### Crystals that contain selenium: band gap, effective electron mass and effective hole mass

Using PBEsol as implemented in VASP 6.6.1, we obtain the band gap, effective electron mass and effective hole mass of 14 crystals that contain selenium, shown in the table.

| crystal | structure | band gap (eV) | electron mass (mₑ) | hole mass (mₑ) |
|---|---|---|---|---|
| AlGaCu2Te2Se2 | C2 | 0.41 | 0.065 | 0.169 |
| Cd4Se3S | Cm | 0.61 | 0.066 | 0.191 |
| Mg2Zn2Te3Se | Pm | 0.75 | 0.108 | 0.280 |
| BaSe | CsCl type | 1.11 | 0.302 | 0.343 |
| ScCuSe2 | R-3m | 0.72 | 0.641 | 0.343 |
| Ga3InTl4Se8 | P-42m | 0.30 | 0.356 | 0.461 |
| Zn3Be2SeS4 | R3m | 2.71 | 0.216 | 0.474 |
| KInSe2 | I4/mcm | 1.67 | 0.211 | 0.777 |
| K2Sn2Se5 | C2/c | 0.89 | 0.216 | 0.869 |
| Mg5Se2S3 | Cm | 2.73 | 0.222 | 0.894 |
| Sr2SeSO2 | R3m | 0.48 | 0.613 | 0.899 |
| Sc3AgAs2Se2 | P-4m2 | 1.01 | 1.336 | 0.914 |
| CsKPt4Se6 | R3m | 0.96 | 0.354 | 1.006 |
| B2Se3 | P3_121 | 1.50 | 1.265 | 1.474 |

The effective electron mass and the effective hole mass follow a common tendency, with a larger effective electron mass generally going with a larger effective hole mass. The tendency does not hold for ScCuSe2 and Mg5Se2S3. With an effective electron mass of 0.641 mₑ, ScCuSe2 exceeds Mg5Se2S3 (0.222 mₑ) in this respect, but its effective hole mass of 0.343 mₑ is smaller than that of Mg5Se2S3, which is 0.894 mₑ. Ga3InTl4Se8 and CsKPt4Se6 have nearly the same effective electron mass (0.356 mₑ and 0.354 mₑ), but their effective hole mass differs clearly (0.461 mₑ against 1.006 mₑ). Sc3AgAs2Se2 has the largest effective electron mass in the table (1.336 mₑ), and AlGaCu2Te2Se2 has the smallest effective electron mass (0.065 mₑ).